## Minimum direct gaps calculated for crystals that contain lithium

The table lists the minimum direct gaps of 14 crystals that contain lithium, as calculated with PBE in GPAW 26.7.0. Prior to these calculations, all structures were relaxed using LDA. No calculation is required for the mean atomic mass, which is determined by the formula.

```
crystal,structure,minimum direct gap (eV),mean atomic mass (u)
Li2PCl5,I4/m,0.53,27.76
LiZnSb,P6_3mc,0.55,64.69
Li2NbBiO6,R3,1.80,41.18
Li2TaNbO6,P4/mmm,2.16,38.37
Li2BiCl5,I4/m,2.23,50.01
Li2ZrMoO6,R-3,2.38,29.70
Li2HfMoO6,R-3,2.44,38.43
Li2MoSnO6,R-3,2.75,32.45
Li2InCl5,I4/m,2.96,38.24
Li2TeO3,Cc,3.14,31.58
Li2O,Pn-3m,3.42,9.96
Li6CdCl8,Fm-3m,4.29,29.18
Li6ZnCl8,Fm-3m,4.57,26.04
Li7TaO6,R3,4.84,23.25
```

Of all entries, the minimum direct gap is largest for Li7TaO6 (4.84 eV) and smallest for Li2PCl5 (0.53 eV). The minimum direct gap is mostly smaller where the mean atomic mass is higher. This tendency is not followed by Li2HfMoO6 and Li2PCl5. Although Li2HfMoO6 has the higher mean atomic mass (38.43 u against 27.76 u), its minimum direct gap is larger (2.44 eV against 0.53 eV).